# A survey of surface energy and mean nearest-neighbour distance in films with (110) faces

Listed below are 12 films with (110) faces together with their surface energy and mean nearest-neighbour distance, as calculated with PBEsol in VASP 6.6.1.

\begin{tabular}{lrrrr}
\hline
crystal & crystal structure & film & surface energy (J/m²) & mean nearest-neighbour distance (Å) \\
\hline
TaAs(110) & I4\_1md & 4.9 Å & 1.759 & 2.5812 \\
FeNi(110) & P4/mmm & 5.3 Å & 2.743 & 2.4421 \\
NiCu3Ru(110) & I4mm & 5.3 Å & 2.270 & 2.4601 \\
CuTe(110) & rock salt & 7.6 Å & 0.682 & 2.6101 \\
FeRu2Sn(110) & Heusler & 6.5 Å & 2.049 & 2.5812 \\
Al3Cu2Ag(110) & P2/m & 4.8 Å & 0.904 & 2.4007 \\
VCoSi(110) & half-Heusler & 11.4 Å & 2.988 & 2.2722 \\
Ti2Si3Ge(110) & C222\_1 & 11.9 Å & 1.909 & 2.5191 \\
NbC(110) & rock salt & 7.9 Å & 3.440 & 2.1458 \\
Pb2SeS(110) & P4/mmm & 6.0 Å & 0.183 & 2.7335 \\
MgAu(110) & CsCl type & 13.8 Å & 0.971 & 2.7944 \\
FeCoPt2(110) & Pmmm & 8.7 Å & 2.037 & 2.5637 \\
\hline
\end{tabular}

Crystals with a higher surface energy mostly show a smaller mean nearest-neighbour distance, even if a few do not follow this pattern. One exception is FeRu2Sn(110): its surface energy of 2.049 J/m² is higher than that of Al3Cu2Ag(110) (0.904 J/m²), but its mean nearest-neighbour distance, 2.5812 Å, is larger than the 2.4007 Å of Al3Cu2Ag(110). In this set, no crystal exceeds MgAu(110) in mean nearest-neighbour distance (2.7944 Å), and none falls below NbC(110) (2.1458 Å).